## Band gaps for a set of crystals that contain sulfur: calculated values

For 9 crystals that contain sulfur, the band gaps were calculated with TPSS using VASP. The results are collected in the following table. The geometries were taken from an earlier relaxation carried out with r2SCAN. Unlike the other columns, the mean atomic mass is derived from the formula alone and was not calculated.

| crystal | structure | mean atomic mass (u) | band gap (eV) |
|---|---|---|---|
| Hg4TeSeS2 | P3m1 | 134 | 0.0 |
| PdPbS2 | Imma | 94 | 0.3 |
| OsS2 | rutile | 85 | 0.0 |
| Zn6Te4SeS | P3 | 84 | 0.9 |
| TlCu2S2 | I4/mmm | 79 | 0.0 |
| PtSnS4 | P-4m2 | 74 | 1.5 |
| ZrSnS4 | P-4m2 | 56 | 1.0 |
| Mg3ZnS4 | P3m1 | 33 | 2.9 |
| BeS | wurtzite | 21 | 3.8 |

There is a general tendency for the mean atomic mass to be lower in crystals with a larger band gap. Not every pair follows the trend, however. PdPbS2 has a larger band gap than TlCu2S2, with 0.3 eV compared with 0.0 eV, but its mean atomic mass of 94 u is higher than the 79 u of TlCu2S2.